**Elemental crystals: calculated density and volume per atom**

This screening covered 19 elemental crystals. Their density and volume per atom were computed with PBE in the unnamed plane-wave code and are collected in the table.

| crystal | structure | density (g/cm³) | volume per atom (Å³) |
|---|---|---|---|
| Ca | Ia-3d | 1.31 | 50.80 |
| Rb | P-1 | 1.50 | 94.64 |
| B | P4_322 | 2.17 | 8.26 |
| B | Ia-3d | 2.31 | 7.78 |
| Sr | P6_3mc | 2.65 | 54.84 |
| Sc | I4/mmm | 2.99 | 24.98 |
| Sc | bcc | 3.00 | 24.85 |
| P | Cmcm | 3.15 | 16.31 |
| Ba | I4_1/amd | 3.77 | 60.45 |
| As | Fd-3m | 4.33 | 28.72 |
| Se | P-6m2 | 5.09 | 25.77 |
| Ga | Pm-3m | 5.74 | 20.18 |
| Sb | R-3m | 6.29 | 32.15 |
| In | R-3m | 6.69 | 28.52 |
| Sb | I4_1/amd | 6.85 | 29.50 |
| Sn | Fmmm | 7.20 | 27.38 |
| Gd | bcc | 7.86 | 33.22 |
| Cu | P2_1/m | 8.81 | 11.98 |
| Hf | P-3m1 | 13.14 | 22.56 |

The volume per atom and the density appear to vary independently here. For any crystal, the density equals the mean atomic mass over the volume per atom. If the mass is given in u and the volume in Å³, a factor of 1.6605 converts the result to g/cm³. Ca and Hf mark the lower and upper limits of the density, with 1.31 g/cm³ and 13.14 g/cm³ respectively.